**Computed mean nearest-neighbour distance and surface energy of films with (100) faces that contain oxygen**

In this experiment 13 films with (100) faces that contain oxygen were calculated with PET-OMAD-S in UPET 0.3.1, and their mean nearest-neighbour distance and surface energy are set out below.

| crystal | crystal structure | film | mean nearest-neighbour distance (Å) | surface energy (J/m²) |
|---|---|---|---|---|
| CuBiTeO(100) | P4/nmm | 8.0 Å | 2.329 | 0.4 |
| Ga2O3(100) | C2/m | 6.1 Å | 1.866 | 0.5 |
| TiWO5(100) | Pmn2_1 | 7.6 Å | 1.785 | 0.5 |
| SnSiO4(100) | P-42_1m | 4.5 Å | 1.695 | 0.6 |
| ZnO(100) | P4_2/mnm | 8.4 Å | 1.888 | 0.7 |
| V2O5(100) | Pmmn | 8.8 Å | 1.679 | 0.7 |
| Mg2ZnO3(100) | C2/m | 19.2 Å | 2.105 | 0.8 |
| VO2(100) | P4_2/mnm | 4.5 Å | 1.781 | 0.9 |
| GeSnO4(100) | Cmmm | 6.5 Å | 1.893 | 1.0 |
| SiGeO4(100) | P-42_1m | 4.3 Å | 1.741 | 1.1 |
| MgTaNbO6(100) | P-42_1m | 7.1 Å | 1.910 | 1.1 |
| RuO2(100) | rutile | 8.9 Å | 1.912 | 1.7 |
| SiO2(100) | C222_1 | 13.1 Å | 1.589 | 1.8 |

No crystal in the table exceeds SiO2(100) in surface energy (1.8 J/m²), and none falls below CuBiTeO(100) (0.4 J/m²). The surface energy and the mean nearest-neighbour distance show no evident connection here.